Calculations with r2SCAN, carried out in the unnamed code, provided the c-axis product of resistivity and mean free path, Drude plasma energy and mean nearest-neighbour distance of the 9 crystals of space group P-3m1 that contain silicon given in the table. The mean atomic mass is not a calculated quantity. It follows directly from the chemical formula.

<table>
<tr><th>crystal</th><th>mean atomic mass (u)</th><th>c-axis product of resistivity and mean free path (×10⁻¹⁶ Ω m²)</th><th>Drude plasma energy (eV)</th><th>mean nearest-neighbour distance (Å)</th></tr>
<tr><td>Ru3Si2</td><td>71.9</td><td>7.521</td><td>6.2</td><td>2.42</td></tr>
<tr><td>Hf2TiSi3</td><td>81.5</td><td>31.108</td><td>2.5</td><td>2.61</td></tr>
<tr><td>AlCo2Si2</td><td>40.2</td><td>20.763</td><td>4.5</td><td>2.27</td></tr>
<tr><td>Pd3Si2</td><td>75.1</td><td>8.673</td><td>6.9</td><td>2.48</td></tr>
<tr><td>YAl2Si2</td><td>39.8</td><td>104.388</td><td>4.7</td><td>2.59</td></tr>
<tr><td>Pt3Si2</td><td>128.3</td><td>11.965</td><td>7.3</td><td>2.46</td></tr>
<tr><td>Pt2Si3</td><td>94.9</td><td>10.605</td><td>7.2</td><td>2.46</td></tr>
<tr><td>Ir3Si2</td><td>126.6</td><td>15.255</td><td>6.5</td><td>2.41</td></tr>
<tr><td>LaSi2Ge2</td><td>68.1</td><td>14.521</td><td>5.4</td><td>2.58</td></tr>
</table>

With 104.388 ×10⁻¹⁶ Ω m², YAl2Si2 has the largest c-axis product of resistivity and mean free path of all crystals in the table, whereas the c-axis product of resistivity and mean free path of Ru3Si2 is smallest, at 7.521 ×10⁻¹⁶ Ω m². Where the Drude plasma energy is higher, the c-axis product of resistivity and mean free path is mostly smaller. One deviation from the trend is found when Pt3Si2 is compared with Ru3Si2: with a higher Drude plasma energy (7.3 eV against 6.2 eV), Pt3Si2 nevertheless has a c-axis product of resistivity and mean free path that is larger (11.965 ×10⁻¹⁶ Ω m² against 7.521 ×10⁻¹⁶ Ω m²).